## Calculated density, formation energy and volume per atom for crystals that contain nickel

The density, formation energy and volume per atom given here for 14 crystals that contain nickel were obtained by calculation, using LDA as implemented in VASP. The mean atomic mass needs no calculation. It is given by the formula of each crystal. The calculations say nothing about whether all of these crystals can be made, and a few of them exist only on paper.

| crystal | mean atomic mass (u) | density (g/cm³) | formation energy (eV/atom) | volume per atom (Å³) |
|---|---|---|---|---|
| CoNi2PtSi4 (Pm) | 60.5 | 8.2 | -0.661 | 12.3 |
| Ni3RuSi3Ge (Pm) | 54.3 | 7.3 | -0.557 | 12.3 |
| CoNi3Si2 (Pmc2_1) | 48.5 | 7.8 | -0.639 | 10.3 |
| Al3Ni2Rh (P4/mmm) | 50.2 | 7.0 | -0.829 | 12.0 |
| NiRu (R-3m) | 79.9 | 11.3 | 0.165 | 11.8 |
| NiAuSn2 (P-3m1) | 123.3 | 10.9 | -0.310 | 18.8 |
| NaNi2Au2P4 (P-3m1) | 73.1 | 7.3 | -0.101 | 16.7 |
| LiNiCu2 (P4/mmm) | 48.2 | 7.6 | -0.020 | 10.6 |
| NiIr2 (CdI2 type) | 147.7 | 19.1 | 0.034 | 12.9 |
| NiPdSiGe (Pm) | 66.5 | 8.2 | -0.522 | 13.5 |
| MnNi2Sb (Heusler) | 73.5 | 9.5 | -0.033 | 12.9 |
| CoNi3Cu2Sn6 (P-3m1) | 89.5 | 8.9 | -0.221 | 16.7 |
| FeNiB2 (Pmn2_1) | 34.0 | 7.5 | -0.459 | 7.5 |
| GaInNi4 (P-6m2) | 69.9 | 9.6 | -0.189 | 12.1 |

Of all crystals in the table, NiAuSn2 has the largest volume per atom (18.8 Å³) and FeNiB2 the smallest (7.5 Å³). In most cases, a crystal whose mean atomic mass is higher also has a volume per atom that is larger, although there are exceptions. Compare NiRu with NiPdSiGe. Although NiRu has the higher mean atomic mass (79.9 u, against 66.5 u for NiPdSiGe), its volume per atom of 11.8 Å³ is smaller than the 13.5 Å³ of NiPdSiGe. Likewise, NiIr2 has a higher mean atomic mass than NaNi2Au2P4 (147.7 u and 73.1 u), yet the volume per atom of NiIr2 (12.9 Å³) is smaller than the volume per atom of NaNi2Au2P4 (16.7 Å³).